Crystals that contain oxygen compared by refractive index, maximum zone-centre phonon frequency without LO shift, volume per atom and band gap

For this comparison I took 10 crystals that contain oxygen and calculated their refractive index, maximum zone-centre phonon frequency without LO shift, volume per atom and band gap with PBEsol, using VASP.

```json
[
  {"crystal": "MgMoO4", "structure": "I4_1/amd", "long-wavelength refractive index": 1.896, "max. phonon at Γ, no LO shift (cm⁻¹)": 944.97, "volume per atom (Å³)": 12.5, "band gap (eV)": 3.679},
  {"crystal": "Li3NbO8", "structure": "I-42m", "long-wavelength refractive index": 1.796, "max. phonon at Γ, no LO shift (cm⁻¹)": 912.76, "volume per atom (Å³)": 10.5, "band gap (eV)": 2.440},
  {"crystal": "Na2SeO4", "structure": "Cmcm", "long-wavelength refractive index": 1.593, "max. phonon at Γ, no LO shift (cm⁻¹)": 892.66, "volume per atom (Å³)": 14.0, "band gap (eV)": 3.335},
  {"crystal": "KNa2CuO2", "structure": "I4mm", "long-wavelength refractive index": 1.838, "max. phonon at Γ, no LO shift (cm⁻¹)": 624.79, "volume per atom (Å³)": 16.8, "band gap (eV)": 1.519},
  {"crystal": "NaMgBO3", "structure": "C2/c", "long-wavelength refractive index": 1.657, "max. phonon at Γ, no LO shift (cm⁻¹)": 1247.12, "volume per atom (Å³)": 10.0, "band gap (eV)": 3.672},
  {"crystal": "TiSiO4", "structure": "I-4m2", "long-wavelength refractive index": 2.241, "max. phonon at Γ, no LO shift (cm⁻¹)": 797.57, "volume per atom (Å³)": 10.1, "band gap (eV)": 2.126},
  {"crystal": "ScNbPb2O6", "structure": "Pmm2", "long-wavelength refractive index": 2.561, "max. phonon at Γ, no LO shift (cm⁻¹)": 732.31, "volume per atom (Å³)": 13.6, "band gap (eV)": 2.297},
  {"crystal": "BaZrO3", "structure": "cubic perovskite", "long-wavelength refractive index": 2.224, "max. phonon at Γ, no LO shift (cm⁻¹)": 500.23, "volume per atom (Å³)": 14.6, "band gap (eV)": 3.164},
  {"crystal": "Sr4SnPbO8", "structure": "C2/m", "long-wavelength refractive index": 2.083, "max. phonon at Γ, no LO shift (cm⁻¹)": 676.00, "volume per atom (Å³)": 15.4, "band gap (eV)": 2.033},
  {"crystal": "Ti3SnO8", "structure": "Immm", "long-wavelength refractive index": 2.611, "max. phonon at Γ, no LO shift (cm⁻¹)": 777.21, "volume per atom (Å³)": 10.8, "band gap (eV)": 1.708}
]
```

- As a rule of thumb, the volume per atom and the maximum zone-centre phonon frequency without LO shift pull in opposite directions here: where the volume per atom is larger, the maximum zone-centre phonon frequency without LO shift tends to be lower.
- MgMoO4 and TiSiO4 break the pattern. With 12.5 Å³, MgMoO4 has the larger volume per atom (against 10.1 Å³ for TiSiO4), while its maximum zone-centre phonon frequency without LO shift of 944.97 cm⁻¹ is higher than the 797.57 cm⁻¹ of TiSiO4.
- With a volume per atom of 10.0 Å³ for NaMgBO3 and 10.1 Å³ for TiSiO4, the two are nearly alike in that respect. Their maximum zone-centre phonon frequencies without LO shift, 1247.12 cm⁻¹ and 797.57 cm⁻¹, are not.
- The volumes per atom range from 10.0 Å³ for NaMgBO3 up to 16.8 Å³ for KNa2CuO2.

As is usual for PBEsol, the calculated band gaps are expected to be smaller than measured ones.